For 13 crystals of space group P3m1, the density, minimum direct gap and mean nearest-neighbour distance listed here were calculated with vdW-DF-C09, using SIESTA. Mean atomic masses are taken from the formula rather than from the calculations.

| crystal | density (g/cm³) | minimum direct gap (eV) | mean atomic mass (u) | mean nearest-neighbour distance (Å) |
|---|---|---|---|---|
| Ge3Te2Se | 5.892 | 0.6 | 92.01 | 2.822 |
| ScGe2SbSe5 | 5.416 | 0.7 | 78.54 | 2.749 |
| Hf3SnSe5S3 | 6.624 | 1.0 | 95.43 | 2.624 |
| In6AsP5 | 4.799 | 0.3 | 76.56 | 2.577 |
| Hf3PtSe5S3 | 7.439 | 1.1 | 101.80 | 2.573 |
| Al4Te2SeS | 3.637 | 1.1 | 59.27 | 2.542 |
| PtSnSeS3 | 6.392 | 1.2 | 81.49 | 2.528 |
| Mg2SeS | 2.656 | 2.6 | 39.91 | 2.505 |
| W2TeS3 | 8.584 | 1.1 | 98.58 | 2.478 |
| Al2SbP | 3.428 | 0.3 | 51.67 | 2.468 |
| CaZnCdS3 | 3.501 | 1.6 | 52.34 | 2.464 |
| CdZnS2 | 4.500 | 1.3 | 60.48 | 2.401 |
| LaYO3 | 6.233 | 4.3 | 55.16 | 2.315 |

The mean nearest-neighbour distance ranges from 2.315 Å for LaYO3 to 2.822 Å for Ge3Te2Se. Where the minimum direct gap is larger, the mean nearest-neighbour distance is usually smaller. One exception is Hf3PtSe5S3: its minimum direct gap is larger than that of Al2SbP (1.1 eV against 0.3 eV), yet its mean nearest-neighbour distance, 2.573 Å, is larger than that of Al2SbP, 2.468 Å.